Crystals of three elements: degree of spin polarisation near the Fermi level and density of states near the Fermi level

Calculations with vdW-DF-cx in VASP gave degree of spin polarisation near the Fermi level and density of states near the Fermi level for 14 crystals of three elements. The results are listed below. The structures used here come from a relaxation with PBEsol. That step came first. The mean atomic mass follows directly from the formula. It was not calculated.

| crystal | degree of spin polarisation (%) | mean atomic mass (u) | DOS within 0.2 eV of the Fermi level (states/eV per atom) |
|---|---|---|---|
| MnFeCo (P3m1) | 1 | 56.57 | 1.40 |
| TiMoTe4 (P4/mmm) | 1 | 109.04 | 1.17 |
| FeMoSi2 (P2_1) | 2 | 51.99 | 0.79 |
| CoRuSi2 (P2_1) | 12 | 54.04 | 0.61 |
| NbMnPb (P-62m) | 17 | 118.35 | 0.82 |
| NbMnGe (P-62m) | 32 | 73.49 | 0.68 |
| MnCoGe2 (C2/m) | 35 | 64.78 | 0.67 |
| NbMnSi (P-62m) | 41 | 58.64 | 0.69 |
| Fe3Co3Pt2 (Pmmm) | 44 | 91.81 | 1.08 |
| CoCu5Pt (Cm) | 53 | 81.68 | 0.72 |
| InCo4Bi (P-6m2) | 58 | 93.26 | 1.70 |
| CeAlSn (I4_1md) | 84 | 95.27 | 2.32 |
| CrPbO4 (Cmmm) | 98 | 53.87 | 0.41 |
| HfVO4 (R-3m) | 100 | 48.90 | 0.50 |

Sorting by degree of spin polarisation near the Fermi level gives no clear order in the density of states near the Fermi level. For the 3 crystals that contain iron, the degree of spin polarisation near the Fermi level averages 16 %. For the remaining crystals it averages 48 %.